Point defects in crystals that contain niobium: computed substitution energy and density of states near the Fermi level

For 12 point defects in crystals that contain niobium, the substitution energy and density of states near the Fermi level were obtained from PBE calculations carried out in VASP 6.6.1, and the results are compiled below.

```
crystal	crystal structure	defect	substitution energy (eV)	DOS within 0.4 eV of the Fermi level (states/eV per atom)
Nb3Au	Pm-3n	Cu-doped, cell of 32 atoms	0.7	1.156
Ti2NbAlC2	P3m1	Mo-doped, cell of 48 atoms	0.9	0.329
TiNb2C3	Immm	Si-doped, cell of 30 atoms	3.0	0.344
ScNb3Re2	Imm2	Ti-doped, cell of 36 atoms	0.3	0.597
TaNbC2	R-3m	Zr-doped, cell of 28 atoms	-0.8	0.332
TaNbW2S8	–	I-doped, sheet, cell of 36 atoms	0.6	0.380
Ti2NbN3	P-3m1	S-doped, cell of 24 atoms	2.3	0.428
NbSiC2	P6_3mc	Ta-doped, cell of 32 atoms	-0.1	0.397
TaNbRu2	P4/mmm	W-doped, cell of 32 atoms	1.2	0.868
Hf2NbN3	P-3m1	Ta-doped, cell of 24 atoms	0.3	0.332
Ba2TiNbO6	P4/mmm	Sn-doped, cell of 40 atoms	5.0	0.227
Nb3B2	P4/mbm	W-doped, cell of 30 atoms	0.5	0.304
```

With 5.0 eV, the substitution energy of Sn-doped Ba2TiNbO6 is the highest in the set. The lowest substitution energy, -0.8 eV, is calculated for Zr-doped TaNbC2. The substitution energy and the density of states near the Fermi level of the listed crystals do not appear to be correlated in any clear way. The 4 crystals that contain titanium show a mean substitution energy of 2.8 eV, compared with 0.3 eV for the remaining ones. The defect energies are calculated for neutral defects, with atoms exchanged with the pure elements.